Calculated values: effective electron mass and band gap of crystals of space group Pmc2_1

For 6 crystals of space group Pmc2_1 I calculated effective electron mass and band gap with rVV10. The runs were done in VASP, and the results are in the table. Note on the mass column: it is determined by the formula and involves no calculation.

```
crystal  electron mass (mₑ)  band gap (eV)  mean atomic mass (u)
SnPbSeS               0.196            0.6                109.24
GeSnSeS               0.277            0.5                 75.59
GeSnS2                0.313            1.0                 63.86
Pb2SO                 0.432            0.8                115.61
WMoO6                 0.878            1.4                 46.97
H4CSN2                2.207            3.1                  9.51
```

The largest effective electron mass in the table belongs to H4CSN2 (2.207 mₑ), the smallest to SnPbSeS (0.196 mₑ). Crystals with a larger band gap tend to have a larger effective electron mass as well, though not without exceptions. The tendency breaks for SnPbSeS and GeSnSeS. Although the band gap of SnPbSeS (0.6 eV) is larger than that of GeSnSeS (0.5 eV), the effective electron mass of SnPbSeS (0.196 mₑ) is smaller than that of GeSnSeS (0.277 mₑ).